The table below lists the ionisation energy, band gap and electron affinity of 11 films that contain oxygen, calculated with TPSS in VASP. Before the calculations, each structure was relaxed using r2SCAN.

```
crystal       crystal structure   film  ionisation energy (eV)  band gap (eV)  electron affinity (eV)
GeO2(0001)               P3_221  9.5 Å                    8.25            3.9                     4.4
CsReO4(001)            I4_1/amd  7.3 Å                    7.27            4.5                     2.8
TaNO(001)                P2_1/c  7.7 Å                    6.83            2.0                     4.8
ThSO(100)                P4/nmm  3.9 Å                    6.56            3.5                     3.1
ZnO(110)            zinc blende  6.4 Å                    5.84            1.4                     4.4
LiInO2(110)            I4_1/amd  6.1 Å                    5.44            1.8                     3.6
In2O3(0001)                R-3c  4.9 Å                    5.44            1.3                     4.1
Li5AlO4(010)               Pmmn  9.6 Å                    4.77            3.4                     1.4
CuBiSeO(100)             P4/nmm  7.8 Å                    4.17            0.5                     3.6
Cs2O(11-20)                R-3m  6.2 Å                    2.23            1.0                     1.2
RbO(100)                   Immm  4.2 Å                    1.84            1.0                     0.8
```

As a rule, though not without exception, a crystal with a larger band gap also has a higher ionisation energy. An exception: Li5AlO4(010) has a larger band gap than ZnO(110) (3.4 eV and 1.4 eV), but the ionisation energy of Li5AlO4(010), 4.77 eV, is lower than that of ZnO(110), 5.84 eV.